# Results for films with (100) faces: surface energy and ionisation energy

Calculations with r2SCAN in the unnamed plane-wave code gave the surface energy and ionisation energy listed here for 9 films with (100) faces.

```
crystal           crystal structure    film  surface energy (J/m²)  ionisation energy (eV)
Cd2SeS(100)                  P4/nmm  10.0 Å                  0.664                    4.71
Ga2InAs3(100)                 I-4m2  10.4 Å                  0.653                    5.05
Ag2SnSeS2(100)               Cmc2_1  18.3 Å                  0.192                    5.48
AgSbS(100)                     Pnma  12.3 Å                  0.272                    4.85
Zn2CdTe3(100)                 I-4m2  11.0 Å                  0.291                    5.41
MgFeF4(100)                    Cmmm   6.7 Å                  0.645                    5.39
SiO2(100)                  P4_32_12  12.6 Å                  2.202                    7.02
MgZn2Hg2Te5(100)              I-4m2   8.9 Å                  0.237                    5.27
ZrGeTe(100)                  P4/nmm   7.7 Å                  1.196                    4.60
```

At the top of the range in ionisation energy stood SiO2(100) with 7.02 eV, and at the bottom ZrGeTe(100) with 4.60 eV. Across the table, the ionisation energy gave no clear indication of the surface energy.